## Worked example: transverse speed of sound, Poisson's ratio and elastic constant C44 for crystals of space group P3m1 that contain nitrogen

Below are 11 crystals of space group P3m1 that contain nitrogen. Their transverse speed of sound, Poisson's ratio and elastic constant C44 were computed at the PET-OMat-S level with UPET 0.3.1. We should keep one limit in mind. The calculations say nothing about whether each crystal can be made. Some are purely theoretical.

| crystal | transverse speed of sound (km/s) | Poisson's ratio | C44 (GPa) |
|---|---|---|---|
| GaAlN2 | 5.04 | 0.232 | 101 |
| AlBAsN | 4.80 | 0.217 | 65 |
| ScAlN2 | 4.32 | 0.326 | 63 |
| HfMoCN | 4.00 | 0.242 | 138 |
| HfMoN2 | 3.61 | 0.271 | 172 |
| GaInN2 | 3.48 | 0.264 | 66 |
| AlGa2AsN2 | 3.37 | 0.273 | 55 |
| Ga2InAsN2 | 2.60 | 0.315 | 34 |
| Ga3As2N | 2.60 | 0.287 | 35 |
| In3AsPN | 2.23 | 0.313 | 25 |
| AlIn5As3N3 | 2.21 | 0.329 | 23 |

There is a general trend between the transverse speed of sound and the elastic constant C44. It is not strict, but a higher transverse speed of sound mostly means a higher elastic constant C44. An example against the trend is AlBAsN compared with HfMoN2. With 4.80 km/s against 3.61 km/s, AlBAsN has the higher transverse speed of sound. Its elastic constant C44, however, is lower: 65 GPa against 172 GPa. We find the same kind of exception for ScAlN2 and GaInN2. Here ScAlN2 has the higher transverse speed of sound, 4.32 km/s compared with 3.48 km/s. Its elastic constant C44 should then follow the tendency. Instead, the elastic constant C44 of ScAlN2 is lower, at 63 GPa compared with 66 GPa for GaInN2. We now average the transverse speed of sound over two groups. For the 4 crystals that contain indium, the mean is 2.63 km/s. For all others it is 3.96 km/s. The transverse speed of sound ranges from 2.21 km/s for AlIn5As3N3 to 5.04 km/s for GaAlN2. So GaAlN2 has the highest value, and AlIn5As3N3 has the lowest.